For 11 films that contain oxygen, ionisation energy, minimum direct gap and electron affinity were computed at the HSE06@PBE level using GPAW and are summarized in the table. All structures had been relaxed with PBE prior to these calculations.

<table>
<tr><th>crystal</th><th>crystal structure</th><th>film</th><th>ionisation energy (eV)</th><th>minimum direct gap (eV)</th><th>electron affinity (eV)</th></tr>
<tr><td>Y2SO2(11-20)</td><td>P-3m1</td><td>5.7 Å</td><td>5.0</td><td>3.26</td><td>1.79</td></tr>
<tr><td>LaYO3(11-20)</td><td>P3m1</td><td>3.8 Å</td><td>5.6</td><td>4.58</td><td>1.28</td></tr>
<tr><td>Mg2ZnO3(001)</td><td>Immm</td><td>9.1 Å</td><td>5.8</td><td>2.98</td><td>2.81</td></tr>
<tr><td>CaHfO2F2(11-20)</td><td>R3m</td><td>7.4 Å</td><td>6.9</td><td>5.71</td><td>1.24</td></tr>
<tr><td>HfO2(110)</td><td>I4_1/amd</td><td>7.1 Å</td><td>7.2</td><td>5.01</td><td>2.18</td></tr>
<tr><td>ZnO(10-10)</td><td>–</td><td>11 Å, Zn at the surface</td><td>7.4</td><td>2.51</td><td>4.84</td></tr>
<tr><td>ZrO2(100)</td><td>I4_1/amd</td><td>10.1 Å</td><td>7.7</td><td>5.91</td><td>2.06</td></tr>
<tr><td>MgSiO3(100)</td><td>C2/m</td><td>10.4 Å</td><td>7.9</td><td>4.87</td><td>3.08</td></tr>
<tr><td>GeSnO4(010)</td><td>P2_12_12</td><td>5.1 Å</td><td>8.8</td><td>2.24</td><td>6.52</td></tr>
<tr><td>NbBO4(110)</td><td>I4_1/amd</td><td>8.9 Å</td><td>9.1</td><td>4.69</td><td>4.43</td></tr>
<tr><td>SiO2(110)</td><td>rutile</td><td>9.0 Å</td><td>9.1</td><td>5.49</td><td>3.64</td></tr>
</table>

Among the listed crystals, electron affinity is largest for GeSnO4(010) (6.52 eV) and smallest for CaHfO2F2(11-20) (1.24 eV). Crystals with a larger electron affinity tend to have a higher ionisation energy. For Y2SO2(11-20) and CaHfO2F2(11-20) the trend does not hold: Y2SO2(11-20) has the larger electron affinity (1.79 eV, 1.24 eV for CaHfO2F2(11-20)), and its ionisation energy of 5.0 eV is lower than the 6.9 eV of CaHfO2F2(11-20).